Here are 14 crystals of two elements, each with its Poisson's ratio, longitudinal speed of sound and Grüneisen parameter. None of these numbers is measured. They come from PBE calculations that I ran in VASP 6.6.1.

```
crystal,Poisson's ratio,longitudinal speed of sound (km/s),Grüneisen parameter at 300 K
BAs (wurtzite),0.14,7.7,0.8
PdO (P4_2/mmc),0.40,5.1,1.2
GaCo (CsCl type),0.33,5.5,2.2
AlN (zinc blende),0.24,10.5,0.8
ScSe (rock salt),0.30,5.2,2.1
LiPb (CsCl type),0.34,2.5,1.6
HgS (zinc blende),0.36,3.2,0.7
ScAl3 (Cu3Au type),0.19,7.7,1.6
VB2 (P6/mmm),0.17,10.9,1.5
ScN (rock salt),0.19,9.8,1.8
PtIr (P4/mmm),0.32,4.7,2.6
ZnS (zinc blende),0.29,5.3,0.9
HfH2 (I4/mmm),0.39,4.1,1.4
HfN (rock salt),0.26,5.9,1.9
```

The largest Grüneisen parameter in the table belongs to PtIr, at 2.6, and the smallest to HgS, at 0.7. Knowing the Grüneisen parameter of a crystal in this table does not help much in guessing its longitudinal speed of sound.